Crystals that contain iridium, calculated bulk modulus, mean nearest-neighbour distance and shear modulus

This table covers 17 crystals that contain iridium. Listed are bulk modulus, mean nearest-neighbour distance and shear modulus, calculated at the HSE06 level with the unnamed plane-wave code.

```
crystal,bulk modulus (GPa),mean nearest-neighbour distance (Å),shear modulus (GPa)
NbRhIr2 (P4/mmm),333.8,2.732,216
IrW (Pmma),374.9,2.711,202
Ti2Co3PtIr2 (C2/m),268.6,2.610,169
TiMnIrGe (F-43m),243.7,2.580,138
Ir3Ge (I4/mcm),322.6,2.508,138
LiCoIrSi (F-43m),223.3,2.423,136
Ta6RhIr (Pm-3),253.5,2.641,135
Al4GaIr5 (P4/mmm),256.1,2.589,125
Ta2Al3Ir (P6_3/mmc),202.8,2.623,119
IrRuO4 (I4_1md),310.6,1.932,119
NiIrSi2 (Pmc2_1),209.7,2.320,101
IrSn (P6/mmm),181.0,2.719,90
CoIr2Sn3 (Cmmm),167.1,2.656,87
Co2IrSn3 (Cmmm),155.7,2.612,85
TiAl5Ir (P4/mmm),128.5,2.581,72
PdIrO2 (R-3m),214.6,2.005,65
Al2CuIr (Heusler),182.8,2.590,57
```

Across these crystals, mean nearest-neighbour distance and shear modulus vary without a clear connection. Of all entries, NbRhIr2 shows the largest mean nearest-neighbour distance and IrRuO4 the smallest: 2.732 Å against 1.932 Å.

These calculations do not show whether all of these crystals can be made. Some exist only on paper.